Crystals of space group P1: calculated band gaps

We report the band gaps of 10 crystals of space group P1, calculated at the PBEsol level with GPAW. The mean atomic mass requires no calculation, as it is fixed by the chemical formula.

```
crystal	mean atomic mass (u)	band gap (eV)
ZrTiSi2O8	26.94	4.21
TaNb3N4O4	48.31	1.59
AlGa10InAs2P10	54.11	0.51
Mg2AsP7	34.04	0.25
Hf2Sn2SeS7	74.82	0.24
In5SbAs3P	95.16	0.00
Al3Ga2In6BSb12	99.22	0.00
CuAsN2	41.62	0.00
In12Bi2SbAs3P6	97.01	0.00
In4BiAsP2	100.64	0.00
```

A higher mean atomic mass is, for the most part, accompanied by a smaller band gap. One exception is Hf2Sn2SeS7 relative to CuAsN2. The mean atomic mass is 74.82 u for Hf2Sn2SeS7 and 41.62 u for CuAsN2, but the band gap of Hf2Sn2SeS7, 0.24 eV, is larger than the 0.00 eV of CuAsN2. Among the 6 crystals that contain arsenic, the mean band gap is 0.13 eV. The remaining crystals have a mean of 1.51 eV. With PBEsol, computed band gaps usually fall below those obtained experimentally.